The table lists Young's modulus and Debye temperature for 14 elemental crystals, calculated with CHGNet 0.3.0 in the chgnet package.

```
crystal	Young's modulus (GPa)	elastic Debye temperature (K)
Ni (fcc)	186	417.9
Mo (bcc)	137	294.7
Ru (hcp)	130	273.2
Co (fcc)	122	339.4
Pd (fcc)	86	221.8
Ta (bcc)	77	164.6
Se (Pm-3m)	34	170.3
Al (P6_3/mmc)	31	267.4
Al (fcc)	27	246.7
Zr (fcc)	25	135.5
Au (fcc)	23	84.7
Ti (fcc)	18	151.0
Ac (fcc)	12	68.0
Ti (P6/mmm)	11	118.4
```

On the whole, Young's modulus follows Debye temperature. Entries with a higher Debye temperature mostly show a higher Young's modulus. Compare Al (fcc) (Debye temperature 246.7 K, Young's modulus 27 GPa) with Ta (Debye temperature 164.6 K, Young's modulus 77 GPa). Here the crystal with the higher Debye temperature has the lower Young's modulus. Of all entries, Ni has the highest Debye temperature, 417.9 K, and Ac the lowest, 68.0 K.